Here are 7 crystals of space group P-1 that contain sulfur, with their density and volume per atom as calculated with PBE+D3(BJ) using the unnamed plane-wave code. Of all the numbers in the table, only the mean atomic mass is fixed by the formula instead of calculated.

| crystal | density (g/cm³) | mean atomic mass (u) | volume per atom (Å³) |
|---|---|---|---|
| ZrHf2PtS8 | 5.99 | 75 | 20.80 |
| Sn3Se2S4 | 5.02 | 71 | 23.62 |
| NbSeS | 5.70 | 68 | 19.81 |
| Sb4As4Te6Se5S | 6.15 | 99 | 26.73 |
| Sb2As2Te3SeS2 | 5.81 | 92 | 26.27 |
| CuC2S2N2 | 2.51 | 26 | 16.96 |
| ZrPtS4 | 5.62 | 69 | 20.41 |

As a rule, volume per atom and mean atomic mass rise together in this table. Not every pair fits. With a volume per atom of 23.62 Å³, Sn3Se2S4 is ahead of ZrHf2PtS8 at 20.80 Å³, but its mean atomic mass of 71 u is lower than the 75 u of ZrHf2PtS8. Whether all of these crystals can be made is a question such calculations do not answer, and a few exist only on paper.